The band gaps of crystals of space group P3m1

The table below gives the band gaps of 8 crystals of space group P3m1, calculated with rSCAN in GPAW. The structures used here had already been relaxed with another method, PBE+D3(BJ). One column is not a result of the calculations at all: the mean atomic mass is given by the formula.

| crystal | band gap (eV) | mean atomic mass (u) |
|---|---|---|
| NbWTe2Se2 | 0.0 | 114.98 |
| W3MoSe5S3 | 0.5 | 94.88 |
| W2SeS3 | 0.9 | 90.47 |
| YMoSe3 | 0.0 | 84.35 |
| ZrAsBr | 1.6 | 82.02 |
| In4SeS3 | 1.0 | 79.30 |
| TiWSe2S2 | 0.0 | 75.63 |
| Zr2TiSe3S3 | 0.2 | 62.60 |

If you look for a link between band gap and mean atomic mass in these data, you will not find a clear one.

These results do not tell us whether each crystal can be made. Some of them exist only as calculations.